Crystals of two elements and their calculated minimum direct gaps

Calculations with mBJ in VASP 6.6.1 give the minimum direct gaps for the 11 crystals of two elements in the table below. Before these calculations, the structures were relaxed with a different method, HSE06. The mean atomic mass column is read off the formula of each crystal and was not calculated.

| crystal | mean atomic mass (u) | minimum direct gap (eV) |
|---|---|---|
| CdSe (zinc blende) | 95.69 | 1.9 |
| BeTe (zinc blende) | 68.31 | 4.2 |
| CdSe (wurtzite) | 95.69 | 2.0 |
| ZnO (wurtzite) | 40.69 | 2.6 |
| ZnS (P3m1) | 48.72 | 3.7 |
| HfO2 (Pca2_1) | 70.16 | 6.2 |
| Zn3P2 (P4_2/nmc) | 51.62 | 1.3 |
| MgO2 (Pa-3) | 18.77 | 7.0 |
| GeSe2 (I-42d) | 76.86 | 2.7 |
| CdS (wurtzite) | 72.23 | 2.7 |
| FeSi (P2_13) | 41.97 | 0.4 |

Knowing the mean atomic mass of a crystal in this table tells us little about its minimum direct gap.